Computed density of states near the Fermi level and work function for films that contain silicon

Here are 10 films that contain silicon, each with its density of states near the Fermi level and work function as calculated with PBEsol in GPAW 26.7.0 with local orbitals.

```json
[
  {"crystal": "CoSi2(111)", "crystal structure": "fluorite", "film": "9.2 Å", "DOS within 0.2 eV of the Fermi level (states/eV per atom)": 0.699, "work function (eV)": 5.16},
  {"crystal": "TaW2Si4Ge2(010)", "crystal structure": "Cm", "film": "9.2 Å", "DOS within 0.2 eV of the Fermi level (states/eV per atom)": 0.649, "work function (eV)": 4.40},
  {"crystal": "WSi2(110)", "crystal structure": "I4/mmm", "film": "11.3 Å", "DOS within 0.2 eV of the Fermi level (states/eV per atom)": 0.463, "work function (eV)": 4.38},
  {"crystal": "ZrTiSi4(110)", "crystal structure": "F222", "film": "6.4 Å", "DOS within 0.2 eV of the Fermi level (states/eV per atom)": 0.561, "work function (eV)": 4.01},
  {"crystal": "PdSi(001)", "crystal structure": "Pnma", "film": "9.1 Å", "DOS within 0.2 eV of the Fermi level (states/eV per atom)": 0.447, "work function (eV)": 4.75},
  {"crystal": "TiWSi2Ge2(110)", "crystal structure": "F222", "film": "4.1 Å", "DOS within 0.2 eV of the Fermi level (states/eV per atom)": 0.536, "work function (eV)": 4.31},
  {"crystal": "TiTaSi2Ge2(110)", "crystal structure": "F222", "film": "8.4 Å", "DOS within 0.2 eV of the Fermi level (states/eV per atom)": 0.610, "work function (eV)": 4.25},
  {"crystal": "TiVSi4(010)", "crystal structure": "Amm2", "film": "5.2 Å", "DOS within 0.2 eV of the Fermi level (states/eV per atom)": 0.730, "work function (eV)": 4.55},
  {"crystal": "WSiGe(010)", "crystal structure": "Cm", "film": "4.6 Å", "DOS within 0.2 eV of the Fermi level (states/eV per atom)": 0.660, "work function (eV)": 4.69},
  {"crystal": "Rh3Si2(0001)", "crystal structure": "P-3m1", "film": "10.1 Å", "DOS within 0.2 eV of the Fermi level (states/eV per atom)": 0.540, "work function (eV)": 4.69}
]
```

Sorting by work function leaves the density of states near the Fermi level scattered without a visible pattern. The 4 crystals that contain titanium have a mean work function of 4.28 eV, the rest one of 4.68 eV.